Minimum direct gap, mean nearest-neighbour distance and lattice parameter c in crystals with the wurtzite structure, computed values

This table holds the minimum direct gap, mean nearest-neighbour distance and lattice parameter c of 8 crystals with the wurtzite structure. The numbers come from PBE+D3(BJ) calculations run in Quantum ESPRESSO 7.5.

| crystal | minimum direct gap (eV) | mean nearest-neighbour distance (Å) | c (Å) |
|---|---|---|---|
| AlSb | 1.030 | 2.66 | 7.141 |
| CdS | 1.155 | 2.54 | 6.758 |
| GaAs | 0.398 | 2.46 | 6.610 |
| GaP | 1.383 | 2.36 | 6.330 |
| ZnS | 2.244 | 2.33 | 6.231 |
| MgO | 3.527 | 1.97 | 5.030 |
| AlN | 4.234 | 1.89 | 4.979 |
| SiC | 3.995 | 1.88 | 5.036 |

Of all crystals in the table, AlSb has the largest mean nearest-neighbour distance (2.66 Å). SiC has the smallest mean nearest-neighbour distance (1.88 Å). As a rule, a larger mean nearest-neighbour distance comes with a larger lattice parameter c. There may be exceptions. Compare MgO (mean nearest-neighbour distance 1.97 Å, lattice parameter c 5.030 Å) with SiC (mean nearest-neighbour distance 1.88 Å, lattice parameter c 5.036 Å). MgO has the larger mean nearest-neighbour distance, yet the smaller lattice parameter c.